Densities of states near the Fermi level of crystals that contain niobium

For 12 crystals that contain niobium, densities of states near the Fermi level were calculated with PBEsol, using SIESTA 5.4.2. The results are tabulated below. The crystal structures used here had been relaxed with r2SCAN. The mass column is derived from the formula alone.

```json
[
  {"crystal": "Nb2SnC", "structure": "P6_3/mmc", "DOS within 0.2 eV of the Fermi level (states/eV per atom)": 0.4, "mean atomic mass (u)": 79.13},
  {"crystal": "Nb3Au2", "structure": "I4/mmm", "DOS within 0.2 eV of the Fermi level (states/eV per atom)": 0.7, "mean atomic mass (u)": 134.53},
  {"crystal": "TiTa2Nb2Ru5", "structure": "P4/mmm", "DOS within 0.2 eV of the Fermi level (states/eV per atom)": 0.9, "mean atomic mass (u)": 110.09},
  {"crystal": "Ta3Nb3AlPt", "structure": "R3", "DOS within 0.2 eV of the Fermi level (states/eV per atom)": 1.3, "mean atomic mass (u)": 130.45},
  {"crystal": "Nb2InC", "structure": "P6_3/mmc", "DOS within 0.2 eV of the Fermi level (states/eV per atom)": 0.4, "mean atomic mass (u)": 78.16},
  {"crystal": "ZrNbN2", "structure": "P4/nmm", "DOS within 0.2 eV of the Fermi level (states/eV per atom)": 0.4, "mean atomic mass (u)": 53.04},
  {"crystal": "TiNb2CN2", "structure": "P3m1", "DOS within 0.2 eV of the Fermi level (states/eV per atom)": 0.5, "mean atomic mass (u)": 45.62},
  {"crystal": "KCaNbWO6", "structure": "F-43m", "DOS within 0.2 eV of the Fermi level (states/eV per atom)": 0.2, "mean atomic mass (u)": 45.19},
  {"crystal": "BaSrTiNbO6", "structure": "F-43m", "DOS within 0.2 eV of the Fermi level (states/eV per atom)": 0.2, "mean atomic mass (u)": 46.17},
  {"crystal": "Zr2NbCN2", "structure": "P-3m1", "DOS within 0.2 eV of the Fermi level (states/eV per atom)": 0.3, "mean atomic mass (u)": 52.56},
  {"crystal": "TiNbCo6", "structure": "P4/mmm", "DOS within 0.2 eV of the Fermi level (states/eV per atom)": 1.2, "mean atomic mass (u)": 61.80},
  {"crystal": "NbN", "structure": "wurtzite", "DOS within 0.2 eV of the Fermi level (states/eV per atom)": 0.3, "mean atomic mass (u)": 53.46}
]
```

In most pairs of crystals, the one with the higher mean atomic mass also has the higher density of states near the Fermi level. Compare NbN and TiNb2CN2: mean atomic mass is 53.46 u and 45.62 u, density of states near the Fermi level is 0.3 states/eV per atom and 0.5 states/eV per atom. So NbN has the higher mean atomic mass but the lower density of states near the Fermi level.